We calculated the density of states near the Fermi level and work function of 20 films with (001) faces using PBE as implemented in SIESTA 5.4.2. The table below collects the values. All crystal structures had been relaxed beforehand using PBEsol.

```
crystal       crystal structure    film  DOS within 0.2 eV of the Fermi level (states/eV per atom)  work function (eV)
Pt(001)                     fcc   5.9 Å                                                      1.816               5.506
NiS(001)              rock salt   9.3 Å                                                      0.913               4.992
MoP4(001)                  C2/c  10.8 Å                                                      0.293               4.845
Pd3B(001)                  Pnma   4.8 Å                                                      0.354               4.786
AlAs(001)             rock salt  13.1 Å                                                      0.390               4.646
PtSi(001)                  Pnma  11.9 Å                                                      0.299               4.641
CoCu3(001)                 Cmcm   5.3 Å                                                      0.851               4.499
WSi2(001)                I4/mmm   7.8 Å                                                      0.572               4.414
Ni2SiGe(001)               P2_1  13.8 Å                                                      0.436               4.399
NiSi(001)                  Pnma  11.0 Å                                                      0.369               4.231
Ag(001)                     fcc  16.2 Å                                                      0.255               4.085
HfSi2(001)                 Cmcm   7.3 Å                                                      0.354               4.078
GaRu2Bi(001)               P2_1  15.2 Å                                                      0.930               4.046
MoGe(001)                 P2_13   9.9 Å                                                      0.690               4.028
TiSe(001)                  Pnma   9.3 Å                                                      1.396               3.814
TiB(001)                   Pnma   4.5 Å                                                      1.020               3.432
MgMnGe(001)              P4/nmm   6.4 Å                                                      0.578               3.047
TaC(001)              rock salt   4.4 Å                                                      0.311               3.010
Hf2TiC3(001)               Immm   9.6 Å                                                      0.249               2.821
HfN(001)              rock salt   6.7 Å                                                      0.274               1.803
```

At one end of the range was Pt(001), with a work function of 5.506 eV. At the other was HfN(001), with 1.803 eV. Knowing the density of states near the Fermi level of a crystal here said little about its work function. The mean work function was 2.901 eV for the 3 crystals that contain hafnium and 4.260 eV for the remainder.